Using LDA as implemented in SIESTA, we computed the ionisation energy, electron affinity and band gap of 9 films that contain tin, and the table shows them side by side. The atomic positions and cell shapes were taken from PBE relaxations done beforehand.

```json
[
  {"crystal": "Si3Sn(11-20)", "crystal structure": "P3m1", "film": "8.1 Å, H-capped", "ionisation energy (eV)": 4.84, "electron affinity (eV)": 3.4, "band gap (eV)": 1.456},
  {"crystal": "ZnSnO3(11-20)", "crystal structure": "R3c", "film": "8.0 Å", "ionisation energy (eV)": 7.03, "electron affinity (eV)": 6.2, "band gap (eV)": 0.823},
  {"crystal": "SnTe(110)", "crystal structure": "rock salt", "film": "13.6 Å", "ionisation energy (eV)": 4.68, "electron affinity (eV)": 4.2, "band gap (eV)": 0.457},
  {"crystal": "Ge3Sn(100)", "crystal structure": "Pmn2_1", "film": "4.2 Å, H-capped", "ionisation energy (eV)": 5.47, "electron affinity (eV)": 3.0, "band gap (eV)": 2.513},
  {"crystal": "SiGe2Sn(110)", "crystal structure": "I-42d", "film": "4.2 Å, H-capped", "ionisation energy (eV)": 5.09, "electron affinity (eV)": 3.3, "band gap (eV)": 1.786},
  {"crystal": "CaSnO3(001)", "crystal structure": "Pnma", "film": "11.2 Å", "ionisation energy (eV)": 6.16, "electron affinity (eV)": 4.9, "band gap (eV)": 1.229},
  {"crystal": "Ba2Sn(010)", "crystal structure": "Pnma", "film": "11.4 Å", "ionisation energy (eV)": 1.55, "electron affinity (eV)": 1.2, "band gap (eV)": 0.389},
  {"crystal": "ScAuSn(110)", "crystal structure": "half-Heusler", "film": "4.6 Å", "ionisation energy (eV)": 4.19, "electron affinity (eV)": 3.7, "band gap (eV)": 0.470},
  {"crystal": "GeSn(110)", "crystal structure": "zinc blende", "film": "8.8 Å, H-capped", "ionisation energy (eV)": 4.57, "electron affinity (eV)": 4.1, "band gap (eV)": 0.507}
]
```

At the top stands Ge3Sn(100), whose band gap of 2.513 eV is the largest in the table. At the other end lies Ba2Sn(010), at 0.389 eV. Crystals with a higher ionisation energy tend to have a larger band gap as well. The rule does not hold for every pair. ZnSnO3(11-20) has a higher ionisation energy than SiGe2Sn(110) (7.03 eV against 5.09 eV), yet a smaller band gap (0.823 eV against 1.786 eV). Among the 3 crystals that contain germanium, the mean band gap is 1.602 eV, compared with 0.804 eV among the others.